### Work function and surface energy in films with (001) faces

I ran r2SCAN calculations in the unnamed plane-wave code on 15 films with (001) faces to get their work function and surface energy. The table gives the results.

```json
[
  {"crystal": "HfTi4N4(001)", "crystal structure": "I4/m", "film": "8.4 Å", "work function (eV)": 2.76, "surface energy (J/m²)": 1.62},
  {"crystal": "Ti2AlO5(001)", "crystal structure": "Cmcm", "film": "14.5 Å", "work function (eV)": 3.17, "surface energy (J/m²)": 1.63},
  {"crystal": "ThBiSe(001)", "crystal structure": "P4/nmm", "film": "8.7 Å", "work function (eV)": 3.27, "surface energy (J/m²)": 0.68},
  {"crystal": "ThGe2(001)", "crystal structure": "Cmcm", "film": "4.0 Å", "work function (eV)": 3.89, "surface energy (J/m²)": 1.00},
  {"crystal": "W(001)", "crystal structure": "bcc", "film": "11.1 Å", "work function (eV)": 4.07, "surface energy (J/m²)": 4.36},
  {"crystal": "Ag(001)", "crystal structure": "fcc", "film": "8.1 Å", "work function (eV)": 4.11, "surface energy (J/m²)": 1.00},
  {"crystal": "Nb4O5(001)", "crystal structure": "P4_2/nmc", "film": "4.8 Å", "work function (eV)": 4.20, "surface energy (J/m²)": 2.20},
  {"crystal": "AlAg8(001)", "crystal structure": "I4/mmm", "film": "6.1 Å", "work function (eV)": 4.31, "surface energy (J/m²)": 1.03},
  {"crystal": "NiGe(001)", "crystal structure": "Pnma", "film": "8.6 Å", "work function (eV)": 4.62, "surface energy (J/m²)": 1.57},
  {"crystal": "RuSi(001)", "crystal structure": "P2_13", "film": "7.1 Å", "work function (eV)": 4.65, "surface energy (J/m²)": 2.32},
  {"crystal": "AlAs(001)", "crystal structure": "rock salt", "film": "10.5 Å", "work function (eV)": 4.96, "surface energy (J/m²)": 0.43},
  {"crystal": "Ni(001)", "crystal structure": "fcc", "film": "21.1 Å", "work function (eV)": 4.96, "surface energy (J/m²)": 2.55},
  {"crystal": "Pd(001)", "crystal structure": "fcc", "film": "9.8 Å", "work function (eV)": 5.08, "surface energy (J/m²)": 1.76},
  {"crystal": "CuPSe(001)", "crystal structure": "Pnma", "film": "8.0 Å", "work function (eV)": 5.18, "surface energy (J/m²)": 1.10},
  {"crystal": "Ir(001)", "crystal structure": "fcc", "film": "11.5 Å", "work function (eV)": 5.64, "surface energy (J/m²)": 3.08}
]
```

I see no clear relation between the surface energy and the work function in this table. In this set the work function is smallest for HfTi4N4(001) (2.76 eV) and largest for Ir(001) (5.64 eV).